This exercise uses 10 crystals that contain carbon. Their formation energy and volume per atom come from calculations with PBE in GPAW 26.7.0. The mean atomic mass is not a calculated result. It follows from the formula. With PBE, volumes usually come out slightly too large, and densities slightly too low.

| crystal | formation energy (eV/atom) | volume per atom (Å³) | mean atomic mass (u) |
|---|---|---|---|
| ZnSnTeC (I2_12_12_1) | 0.45 | 22.252 | 80.93 |
| MoSnPbC (P3m1) | 0.88 | 21.357 | 108.47 |
| Al10Ga2C3 (C2) | 0.29 | 19.602 | 29.69 |
| Si14GeC (Pm) | 0.10 | 19.193 | 29.86 |
| Al2CuGeC (P3m1) | 0.26 | 15.041 | 40.43 |
| Si3C (R3m) | 0.29 | 14.912 | 24.07 |
| Si2Ge3C3 (P3m1) | 0.43 | 14.060 | 38.76 |
| Ta2NbVC2 (P3m1) | -0.56 | 13.320 | 88.30 |
| Hf2WC3 (I4/mmm) | -0.59 | 11.788 | 96.14 |
| Ta3VMo2C6 (Pm) | -0.37 | 10.639 | 71.48 |

ZnSnTeC has the largest volume per atom in the table, 22.252 Å³. The smallest volume per atom belongs to Ta3VMo2C6, with 10.639 Å³. Sort the crystals by volume per atom. The formation energy then mostly grows as well. So a larger volume per atom tends to mean a higher formation energy. The trend fails for Si14GeC and Si2Ge3C3. Their volume per atom values are 19.193 Å³ and 14.060 Å³. Their formation energy values are 0.10 eV/atom and 0.43 eV/atom. The formation energy of Si14GeC is lower, although its volume per atom is larger.